**Results for crystals that contain iron: transverse speed of sound, Poisson's ratio and volume per atom**

Using the chgnet package with CHGNet 0.3.0, we calculated the transverse speed of sound, Poisson's ratio and volume per atom of 11 crystals that contain iron. The table summarizes the values.

```
crystal          structure  transverse speed of sound (km/s)  Poisson's ratio  volume per atom (Å³)
ScFe3O6                 R3                               3.3           0.3359                 10.99
MnIn2FeO6            P-6m2                               2.9           0.3400                 12.29
ZnFeNiO4              Imma                               2.6           0.3383                 10.69
InFe2BiO6               R3                               2.4           0.3073                 12.30
Li4MnFe3As4O16          Pm                               2.3           0.3403                 11.80
Ca2Fe2BrClO4            Cm                               2.3           0.3315                 17.45
FeF2                rutile                               2.1           0.3760                 12.82
Ba2Fe2H2Se2O        I4/mmm                               1.8           0.3395                 19.37
Ba2Fe2Se2OF2        I4/mmm                               1.8           0.3482                 20.07
Ba4FeNiO8               Pc                               1.7           0.3442                 17.65
Fe3Ge           Cu3Au type                               1.6           0.4086                 11.67
```

The Poisson's ratio ranges from 0.3073 for InFe2BiO6 to 0.4086 for Fe3Ge. In most cases, a higher transverse speed of sound goes together with a lower Poisson's ratio. Comparing MnIn2FeO6 with Ca2Fe2BrClO4 shows an exception. The transverse speed of sound of MnIn2FeO6 is higher (2.9 km/s against 2.3 km/s), while its Poisson's ratio is higher (0.3400 against 0.3315). Whether all of these crystals can be made is not something these calculations can tell. Some of them are known only on paper.